Calculations with PBEsol in VASP gave the volume per atom and formation energy of 11 crystals of four elements, which are listed here.

```json
[
  {"crystal": "Ba3CdSn4O12", "structure": "Pmm2", "volume per atom (Å³)": 13.77, "formation energy (eV/atom)": -2.055},
  {"crystal": "Hf4Te3SeS4", "structure": "R3m", "volume per atom (Å³)": 25.80, "formation energy (eV/atom)": -1.229},
  {"crystal": "Rb2AgBiBr6", "structure": "P4/mmm", "volume per atom (Å³)": 35.62, "formation energy (eV/atom)": -1.158},
  {"crystal": "HfNb2Mo3N6", "structure": "P-6m2", "volume per atom (Å³)": 10.27, "formation energy (eV/atom)": -0.925},
  {"crystal": "Ca2Y2As2C", "structure": "P-6m2", "volume per atom (Å³)": 25.18, "formation energy (eV/atom)": -0.630},
  {"crystal": "ZrVTe3S5", "structure": "P1", "volume per atom (Å³)": 22.06, "formation energy (eV/atom)": -0.568},
  {"crystal": "Al2InPN2", "structure": "P3m1", "volume per atom (Å³)": 15.17, "formation energy (eV/atom)": -0.476},
  {"crystal": "CdPb3Te3Se", "structure": "Pmmm", "volume per atom (Å³)": 30.52, "formation energy (eV/atom)": -0.367},
  {"crystal": "AlGa3As3N", "structure": "Pmm2", "volume per atom (Å³)": 19.08, "formation energy (eV/atom)": -0.300},
  {"crystal": "TiRuCN", "structure": "P4/mmm", "volume per atom (Å³)": 9.65, "formation energy (eV/atom)": -0.278},
  {"crystal": "GaIn4Sb2As3", "structure": "R3m", "volume per atom (Å³)": 29.56, "formation energy (eV/atom)": -0.142}
]
```

GaIn4Sb2As3 shows the highest formation energy, -0.142 eV/atom, while Ba3CdSn4O12 shows the lowest formation energy, -2.055 eV/atom. Within this set, the formation energy does not follow the volume per atom in any clear way. The 3 crystals that contain arsenic have a mean formation energy of -0.357 eV/atom, the others one of -0.882 eV/atom. Calculations of this kind say nothing about whether each of these crystals can be prepared. Several are hypothetical.